Gallium-doped crystals: calculated change in volume per atom, substitution energy and distance to the site's neighbours

For 14 gallium-doped crystals, the change in volume per atom, substitution energy and distance to the site's neighbours were calculated with LDA in VASP and are given in the table.

| crystal | crystal structure | defect | change in volume (%) | substitution energy (eV) | mean distance to neighbours (Å) |
|---|---|---|---|---|---|
| SiO2 | I-42d | Ga-doped, +1% biaxial strain in the (001) plane, cell of 24 atoms | 3.1 | 6.096 | 1.79 |
| MgO | rock salt | Ga-doped, cell of 32 atoms | 2.1 | 4.851 | 2.16 |
| Si3N4 | P6_3/m | Ga-doped, cell of 28 atoms | 2.1 | 3.632 | 1.86 |
| GeO2 | P4_2/mnm | Ga-doped, cell of 24 atoms | 1.2 | 1.354 | 1.94 |
| ZnCd3S4 | P3m1 | Ga-doped, −2.4% biaxial strain in the (0001) plane, cell of 32 atoms | 0.8 | 1.210 | 2.36 |
| Co2Pd | CdI2 type | Ga-doped, cell of 27 atoms | 0.7 | −1.054 | 2.58 |
| Ge3N4 | Fd-3m | Ga-doped, cell of 28 atoms | 0.7 | 0.781 | 1.93 |
| W2Si3Ge | I4_1md | Ga-doped, cell of 24 atoms | 0.6 | 0.457 | 2.65 |
| Zn2GeSnO6 | R3 | Ga-doped, cell of 40 atoms | 0.6 | 0.388 | 1.93 |
| AlRh3 | P6_3/mmc | Ga-doped, cell of 24 atoms | 0.1 | 0.701 | 2.66 |
| Al5Cu2 | P-1 | Ga-doped, cell of 35 atoms | 0.1 | 0.168 | 2.71 |
| Al3AsP2 | Imm2 | Ga-doped, cell of 30 atoms | −0.1 | 0.390 | 2.37 |
| Ti3Hg | Cu3Au type | Ga-doped, cell of 32 atoms | −1.1 | −1.030 | 2.78 |
| Ge3Sn3N8 | Pm | Ga-doped, cell of 28 atoms | −1.4 | −0.115 | 1.89 |

A higher substitution energy mostly goes with a larger change in volume per atom in this table. Ga-doped Al3AsP2 has a higher substitution energy than Ga-doped Co2Pd, 0.390 eV against −1.054 eV. Its change in volume per atom is nevertheless smaller, −0.1 % against 0.7 %. The substitution energy ranges from −1.054 eV for Ga-doped Co2Pd to 6.096 eV for Ga-doped SiO2.

All defects are neutral. Their energies refer to atoms exchanged with the pure elements.